Table of mean nearest-neighbour distance and minimum direct gap for crystals that contain copper

Calculations with r2SCAN in VASP gave the mean nearest-neighbour distance and minimum direct gap of 10 crystals that contain copper. These values are collected in the table. The mean atomic mass was worked out from the formula. The calculations did not produce it.

| crystal | mean atomic mass (u) | mean nearest-neighbour distance (Å) | minimum direct gap (eV) |
|---|---|---|---|
| AlCuS2 (I-42d) | 39 | 2.272 | 2.3 |
| InCu7O4 (P2/m) | 52 | 1.896 | 0.7 |
| VCu3Se2S2 (Cmm2) | 58 | 2.267 | 1.4 |
| Cu5Ag3O4 (C2) | 59 | 1.897 | 0.5 |
| AlCuSe2 (R-3m) | 62 | 2.328 | 2.1 |
| LaCu2BiSe2O2 (P4mm) | 83 | 2.412 | 0.5 |
| CuSiBiS (R3m) | 83 | 2.323 | 0.7 |
| TaCu3Se4 (I-42m) | 86 | 2.415 | 0.8 |
| ScCuTe2 (P3m1) | 91 | 2.654 | 0.9 |
| Cu3AgI4 (P-43m) | 101 | 2.645 | 1.6 |

Sorting by the minimum direct gap does not sort the mean nearest-neighbour distance in any clear way.